# Crystals of four elements: formation energy and maximum atomic spin moment

This table contains calculated values of formation energy and maximum atomic spin moment for 11 crystals of four elements. The calculations used PBE+U and were carried out in VASP. Mean atomic masses are obtained from the formulas, not from the calculations.

| crystal | structure | formation energy (eV/atom) | mean atomic mass (u) | max. spin moment of an atom (μB) |
|---|---|---|---|---|
| GdYMnSe4 | P2_1 | -1.71 | 88.14 | 6.9 |
| Mn3FeBi4O12 | R3 | -1.76 | 62.43 | 4.2 |
| Mn5Fe2SbO12 | Cm | -1.83 | 35.01 | 4.3 |
| SrMn2Fe2O8 | R-3 | -1.91 | 33.63 | 4.1 |
| Li4In3CoO8 | C2/m | -1.95 | 34.95 | 0.0 |
| SrCoAsO5 | C2 | -2.08 | 37.68 | 2.9 |
| Sr2Cr2CoO6 | I4/mmm | -2.11 | 39.47 | 3.5 |
| Li3V2SbO6 | C2/m | -2.20 | 28.37 | 2.6 |
| K3NiCu2F9 | P4/mmm | -2.47 | 31.60 | 1.9 |
| NaCrAgF6 | P321 | -2.53 | 32.98 | 2.8 |
| CsKCrF5 | Cmcm | -3.04 | 39.87 | 2.9 |

The highest formation energy in the table belongs to GdYMnSe4 (-1.71 eV/atom), the lowest to CsKCrF5 (-3.04 eV/atom). On the whole, maximum atomic spin moment follows formation energy. Entries with a higher formation energy mostly show a larger maximum atomic spin moment. The tendency does not hold for Li4In3CoO8 compared with CsKCrF5. Although the formation energy of Li4In3CoO8 is higher (-1.95 eV/atom against -3.04 eV/atom), its maximum atomic spin moment, 0.0 μB, is smaller than the 2.9 μB of CsKCrF5.